### Calculated surface energy and mean nearest-neighbour distance for films with (001) faces

Calculations with PET-OMAD-S+D3(BJ) in UPET were carried out for 7 films with (001) faces. The table lists the resulting surface energy and mean nearest-neighbour distance.

```
crystal,crystal structure,film,surface energy (J/m²),mean nearest-neighbour distance (Å)
MgS(001),rock salt,5.2 Å,0.7,2.5149
YN(001),rock salt,4.9 Å,1.5,2.2616
SrSnO3(001),Pnma,8.7 Å,1.6,2.1050
Ta2ZnO6(001),C2,11.7 Å,1.7,1.8640
Sc2GaN3(001),I4/mmm,19.7 Å,1.7,2.1144
AlGaInN3(001),P2_1,4.9 Å,2.4,1.8672
Ta3N5(001),Cmcm,10.2 Å,2.4,1.9439
```

The mean nearest-neighbour distance was largest for MgS(001) (2.5149 Å) and smallest for Ta2ZnO6(001) (1.8640 Å). Crystals with a larger mean nearest-neighbour distance generally had a lower surface energy. The trend did not hold for Ta3N5(001) compared with Ta2ZnO6(001). Although Ta3N5(001) had the larger mean nearest-neighbour distance (1.9439 Å versus 1.8640 Å), its surface energy (2.4 J/m²) was higher than that of Ta2ZnO6(001) (1.7 J/m²). A pair with almost equal mean nearest-neighbour distance but distinct surface energy was Ta2ZnO6(001) and AlGaInN3(001): 1.8640 Å and 1.8672 Å, against 1.7 J/m² and 2.4 J/m².